The values of Fermi velocity, formation energy and maximum atomic spin moment below were calculated, not measured. They cover 6 crystals of space group P-6m2 and were obtained with PBEsol in Quantum ESPRESSO.

```
crystal,mean Fermi velocity (×10⁵ m/s),formation energy (eV/atom),max. spin moment of an atom (μB)
InCuO2,2.42,-0.8869,0.001
CoNi2Pd,2.82,0.0657,1.867
FeCo2Pd,2.44,0.1223,2.465
Co3Ir,2.94,0.0747,1.774
Co2CuAg,3.11,0.3587,1.767
NbCrN2,2.39,-0.8944,0.573
```

The formation energy and the Fermi velocity tend to rise together. FeCo2Pd and CoNi2Pd go against the tendency. The formation energy is higher for FeCo2Pd, at 0.1223 eV/atom against 0.0657 eV/atom. Its Fermi velocity is still lower, at 2.44 ×10⁵ m/s against 2.82 ×10⁵ m/s. Co2CuAg has the highest formation energy in the table, at 0.3587 eV/atom. NbCrN2 has the lowest, at -0.8944 eV/atom.